# Crystals that contain indium: formation energy and elastic constant C13

The formation energy and elastic constant C13 of 10 crystals that contain indium follow. They were calculated with UPET, using PET-OMat-S.

```
crystal	structure	formation energy (eV/atom)	C13 (GPa)
ScInN2	P-6m2	-0.808	95.8
YInN2	R-3m	-0.781	82.0
AlGa2In2N5	I-4m2	-0.432	116.7
ScGaIn3N5	R3m	-0.367	74.8
Al2In3AsP4	R3m	-0.349	34.1
InAgSe2	P4/nmm	-0.293	41.4
MnInPt	P6_3/mmc	-0.248	56.3
In5Cu2	I4/mmm	0.070	29.0
CrAlInCu	P4mm	0.074	80.3
InBSbAs	R3m	0.165	31.9
```

As a rule, the formation energy is lower where the elastic constant C13 is higher. The rule is not strict. Compare CrAlInCu and Al2In3AsP4. The elastic constant C13 of CrAlInCu is higher: 80.3 GPa against 34.1 GPa. But its formation energy is higher: 0.074 eV/atom against −0.349 eV/atom.